# Table of mean nearest-neighbour distance and electronic permittivity for crystals of space group C2/m

Calculations with PBEsol in VASP gave the mean nearest-neighbour distance and electronic permittivity shown here. The table contains 6 crystals of space group C2/m.

```
crystal	mean nearest-neighbour distance (Å)	electronic relative permittivity
AlGaInN3	2.106	7.685
YGaO3	2.009	4.288
BaC2	1.820	3.719
SrC2	1.752	3.707
CaC2	1.686	4.084
NaLi3C2O6	1.554	2.467
```

Among these crystals, the electronic permittivity is highest for AlGaInN3 (7.685). It is lowest for NaLi3C2O6 (2.467). The electronic permittivity and the mean nearest-neighbour distance tend to rise together. Where the electronic permittivity is higher, the mean nearest-neighbour distance is mostly larger too. Against the trend, the mean nearest-neighbour distance of CaC2 is smaller than that of BaC2, at 1.686 Å against 1.820 Å. This holds although the electronic permittivity of CaC2 is higher, at 4.084 against 3.719. Consider the series CaC2 4.084, SrC2 3.707, BaC2 3.719. One element moves down its group, but the electronic permittivity shows no steady trend.